Mean nearest-neighbour distance and shear modulus in crystals of space group I4/mmm

For 18 crystals of space group I4/mmm I give here the mean nearest-neighbour distance and shear modulus. The values come from my own calculations with PET-OMAD-S, run in UPET. I did not calculate the mean atomic mass: it follows from the formula alone.

<table>
<tr><th>crystal</th><th>mean nearest-neighbour distance (Å)</th><th>mean atomic mass (u)</th><th>shear modulus (GPa)</th></tr>
<tr><td>Al2GaN3</td><td>2.03</td><td>27.6</td><td>183</td></tr>
<tr><td>HfTi2N3</td><td>2.09</td><td>52.7</td><td>154</td></tr>
<tr><td>TaNb3C2N2</td><td>2.20</td><td>64.0</td><td>157</td></tr>
<tr><td>Hf3CN2</td><td>2.25</td><td>95.9</td><td>167</td></tr>
<tr><td>YPd2Si2</td><td>2.53</td><td>71.6</td><td>53</td></tr>
<tr><td>CaRu2As2</td><td>2.58</td><td>78.4</td><td>56</td></tr>
<tr><td>KCu2Se2</td><td>2.62</td><td>64.8</td><td>17</td></tr>
<tr><td>Ag3BrCl2</td><td>2.70</td><td>79.1</td><td>8</td></tr>
<tr><td>SrCd2Si2</td><td>2.70</td><td>73.7</td><td>27</td></tr>
<tr><td>ScZn2</td><td>2.70</td><td>58.6</td><td>43</td></tr>
<tr><td>Ti4AlCu3</td><td>2.71</td><td>51.1</td><td>34</td></tr>
<tr><td>TaAs2</td><td>2.74</td><td>110.3</td><td>84</td></tr>
<tr><td>HfAl3</td><td>2.77</td><td>64.9</td><td>81</td></tr>
<tr><td>SrAl4</td><td>2.78</td><td>39.1</td><td>13</td></tr>
<tr><td>SnPb2SeS2</td><td>2.92</td><td>112.7</td><td>24</td></tr>
<tr><td>ZnSn4Te5</td><td>2.99</td><td>117.8</td><td>21</td></tr>
<tr><td>Ba2Hg</td><td>3.51</td><td>158.4</td><td>12</td></tr>
<tr><td>Ba2Sb</td><td>3.53</td><td>132.1</td><td>14</td></tr>
</table>

The highest shear modulus in the table belongs to Al2GaN3 (183 GPa), the lowest to Ag3BrCl2 (8 GPa). Where one crystal has a larger mean nearest-neighbour distance than another, its shear modulus is usually lower. The tendency does not hold for HfAl3 and KCu2Se2: with 2.77 Å the mean nearest-neighbour distance of HfAl3 is larger than the 2.62 Å of KCu2Se2, while the shear modulus of HfAl3, 81 GPa, is higher than that of KCu2Se2, 17 GPa. Another case that does not fit is SnPb2SeS2 compared with Ag3BrCl2. With 2.92 Å against 2.70 Å, SnPb2SeS2 has the larger mean nearest-neighbour distance, and still its shear modulus of 24 GPa is higher than the 8 GPa I obtain for Ag3BrCl2. Compare Ag3BrCl2 and TaAs2: similar mean nearest-neighbour distance, 2.70 Å and 2.74 Å, but distinctly different shear modulus, 8 GPa and 84 GPa. Averaged over the 4 crystals that contain nitrogen, the shear modulus comes to 165 GPa, against 35 GPa for the rest.